The table below lists the mean nearest-neighbour distance, longitudinal speed of sound and Young's modulus of 14 crystals of space group P4/mmm that contain sulfur, as calculated with PET-MAD-S 1.6 in UPET.

```
crystal	mean nearest-neighbour distance (Å)	longitudinal speed of sound (km/s)	Young's modulus (GPa)
TaSF2	2.11	5.597	115
CaMgS2	2.74	7.059	113
Sn2SN	2.67	4.487	97
GeSnS2	2.82	4.513	77
GeSnTeS	2.94	4.077	75
CdSnPb2S4	2.91	3.885	74
Sn3PbSeS3	2.96	3.917	71
CdSn2PbS4	2.89	4.005	70
CdSnTeS	2.88	3.820	69
HgPbS2	2.88	3.411	65
Pb2SeS	3.04	3.319	65
SnPbTeS	3.09	3.372	59
BaNa4S2Cl2	2.78	3.934	24
LaSc2S4I	2.62	4.356	24
```

The largest mean nearest-neighbour distance in the table belongs to SnPbTeS, at 3.09 Å, and the smallest to TaSF2, at 2.11 Å. By and large, the longitudinal speed of sound falls as the mean nearest-neighbour distance rises in this table, so that a larger mean nearest-neighbour distance usually means a lower longitudinal speed of sound. Not every pair fits, however. For GeSnTeS and CdSnTeS the mean nearest-neighbour distance is 2.94 Å and 2.88 Å, and the longitudinal speed of sound is 4.077 km/s and 3.820 km/s, so the larger mean nearest-neighbour distance here goes with the higher longitudinal speed of sound.